Point defects in crystals that contain titanium, maximum shift of a host atom, defect formation energy and density of states near the Fermi level

For 9 point defects in crystals that contain titanium I computed the maximum shift of a host atom, defect formation energy and density of states near the Fermi level using r2SCAN as implemented in the unnamed code. The values are collected below.

```
crystal  crystal structure                                     defect  max. shift of a host atom (Å)  defect formation energy (eV)  DOS within 0.4 eV of the Fermi level (states/eV per atom)
Ti6NO                P-31c           B interstitial, cell of 65 atoms                           0.03                         −0.75                                                      0.617
TiNbSi4               Amm2        Nb-on-Ti antisite, cell of 30 atoms                           0.04                          0.56                                                      0.384
HfTi4N5               R-3m  N vacancy (site 2 of 3), cell of 39 atoms                           0.06                          3.12                                                      0.398
Ti2N              I4_1/amd                N vacancy, cell of 29 atoms                           0.08                          4.83                                                      0.557
TiTaSi4               F222        Si-on-Ta antisite, cell of 48 atoms                           0.08                          5.08                                                      0.324
TiW2B6                R-3m                W vacancy, cell of 35 atoms                           0.13                         −0.84                                                      0.330
TiW                 P2_1/m           N interstitial, cell of 33 atoms                           0.29                         −2.85                                                      1.020
Ti5Ge3N           P6_3/mcm         N-on-Ge antisite, cell of 36 atoms                           0.34                          1.27                                                      0.572
TiTaC                 Imma          Ta interstitial, cell of 25 atoms                           0.70                          8.35                                                      0.518
```

I see no clear relation between the maximum shift of a host atom and the defect formation energy in this table. The Ta interstitial in TiTaC has the largest maximum shift of a host atom in the table, 0.70 Å, and the B interstitial in Ti6NO the smallest, 0.03 Å.